# Crystals that contain bromine: band gaps

For 9 crystals that contain bromine, the table gives band gaps as calculated with WC in FLEUR. These calculations use structures previously relaxed with PBE+D3(BJ). Unlike the other columns, the mean atomic mass comes from the formula alone.

| crystal | structure | mean atomic mass (u) | band gap (eV) |
|---|---|---|---|
| MgBr2 | CdI2 type | 61.4 | 4.257 |
| K2CaH2Br2 | P4/mmm | 40.0 | 3.387 |
| MgIBr | P3m1 | 77.0 | 3.134 |
| CdBr2 | P6_3mc | 90.7 | 2.671 |
| Mg2PbBr6 | R3m | 81.7 | 2.637 |
| Mg2PbI3Br3 | Pm | 97.4 | 2.283 |
| ScCuBr2Cl2 | Cm | 56.5 | 0.670 |
| GaCuBr2Cl2 | Cm | 60.7 | 0.608 |
| TiBrN | Pmmn | 47.3 | 0.547 |

The band gap ranges from 0.547 eV for TiBrN to 4.257 eV for MgBr2. No clear link between mean atomic mass and band gap appears in these data.